Calculated densities of states near the Fermi level of crystals of space group Amm2

Listed here are 9 crystals of space group Amm2 together with their densities of states near the Fermi level, as calculated in GPAW 26.7.0 at the r2SCAN level. The geometries come from an earlier relaxation with PBE. The mean atomic mass is not a calculated result but follows directly from the formula.

<table>
<tr><th>crystal</th><th>mean atomic mass (u)</th><th>DOS within 0.2 eV of the Fermi level (states/eV per atom)</th></tr>
<tr><td>AlNi</td><td>42.84</td><td>0.48</td></tr>
<tr><td>CsB2C6</td><td>25.18</td><td>0.22</td></tr>
<tr><td>Ti3NiPd2Ge3</td><td>70.34</td><td>0.50</td></tr>
<tr><td>Pd5PtSi3</td><td>90.16</td><td>0.20</td></tr>
<tr><td>Ti3Pd2PtGe3</td><td>85.49</td><td>0.47</td></tr>
<tr><td>KB2C6</td><td>14.75</td><td>0.22</td></tr>
<tr><td>Ti2TaPd3Ge3</td><td>90.43</td><td>0.46</td></tr>
<tr><td>RbB2C6</td><td>19.91</td><td>0.22</td></tr>
<tr><td>Ti3CoPd2Ge3</td><td>70.36</td><td>0.70</td></tr>
</table>

Of the crystals listed, Ti3CoPd2Ge3 has the highest density of states near the Fermi level (0.70 states/eV per atom) and Pd5PtSi3 the lowest (0.20 states/eV per atom). In this table there is no clear relation between the density of states near the Fermi level and the mean atomic mass. Averaged over the 4 crystals that contain germanium, the density of states near the Fermi level is 0.53 states/eV per atom, compared with 0.27 states/eV per atom for the others.